### Films that contain zinc: computed mean nearest-neighbour distance, minimum direct gap and surface energy

For 7 films that contain zinc, the mean nearest-neighbour distance, minimum direct gap and surface energy given here come from LDA calculations run in GPAW 26.7.0.

\begin{tabular}{lrrrrr}
\hline
crystal & crystal structure & film & mean nearest-neighbour distance (Å) & minimum direct gap (eV) & surface energy (J/m²) \\
\hline
MgZnF4(100) & Cmmm & 12.9 Å & 1.939 & 4.633 & 0.70 \\
MgZnSe2(11-20) & R3m & 4.0 Å & 2.369 & 2.664 & 0.46 \\
Zn3SeS2(010) & Cc & 5.7 Å & 2.260 & 2.295 & 0.63 \\
ZnS(10-10) & wurtzite & 16.2 Å & 2.256 & 2.227 & 0.60 \\
ZnSe(110) & zinc blende & 5.9 Å & 2.363 & 1.913 & 0.56 \\
ZnTe(110) & zinc blende & 10.6 Å & 2.554 & 1.732 & 0.44 \\
BaZn2As2(010) & Pnma & 4.2 Å & 2.539 & 0.863 & 0.75 \\
\hline
\end{tabular}

Where the minimum direct gap is larger, the mean nearest-neighbour distance is mostly smaller. MgZnSe2(11-20) and ZnS(10-10) go against this tendency: MgZnSe2(11-20) has the larger minimum direct gap (2.664 eV against 2.227 eV), yet its mean nearest-neighbour distance is larger (2.369 Å against 2.256 Å). The minimum direct gap ranges from 0.863 eV for BaZn2As2(010) to 4.633 eV for MgZnF4(100).